Calculated density, mean nearest-neighbour distance and minimum direct gap for crystals that contain silicon

Calculated density, mean nearest-neighbour distance and minimum direct gap for 12 crystals that contain silicon (AM05, SIESTA 5.4.2). The column of mean atomic mass was worked out from the formulae, not calculated.

| crystal | density (g/cm³) | mean nearest-neighbour distance (Å) | mean atomic mass (u) | minimum direct gap (eV) |
|---|---|---|---|---|
| Si5Ge7 (Cm) | 4.094 | 2.399 | 54 | 0.41 |
| Si3Sn (P-4m2) | 3.574 | 2.444 | 51 | 0.48 |
| OsSi (P2_13) | 13.670 | 2.383 | 109 | 0.56 |
| CdSiAs2 (I-42d) | 4.989 | 2.448 | 73 | 0.62 |
| SiGe (P-3m1) | 3.872 | 2.393 | 50 | 0.67 |
| Si4Ge5Sn (I-4) | 4.288 | 2.440 | 59 | 1.04 |
| Hf2SiGe3N8 (Cm) | 7.694 | 1.947 | 51 | 1.05 |
| MgSiP2 (I-42d) | 2.251 | 2.335 | 29 | 1.24 |
| HfSiO4 (P-4m2) | 7.559 | 1.887 | 45 | 2.13 |
| SiC (wurtzite) | 3.181 | 1.891 | 20 | 3.83 |
| Si3GeO8 (R3m) | 2.141 | 1.629 | 24 | 4.61 |
| SiO2 (P1) | 1.964 | 1.629 | 20 | 6.08 |

Of all entries, SiO2 shows the largest minimum direct gap (6.08 eV) and Si5Ge7 the smallest (0.41 eV). Where the mean nearest-neighbour distance is larger, the minimum direct gap tends to be smaller. The trend fails for CdSiAs2 and Si5Ge7. Although the mean nearest-neighbour distance of CdSiAs2 is larger (2.448 Å, against 2.399 Å), its minimum direct gap is larger, at 0.62 eV against 0.41 eV. Split by whether they contain oxygen: 3 crystals do, with a mean minimum direct gap of 4.27 eV, and the rest average 1.10 eV.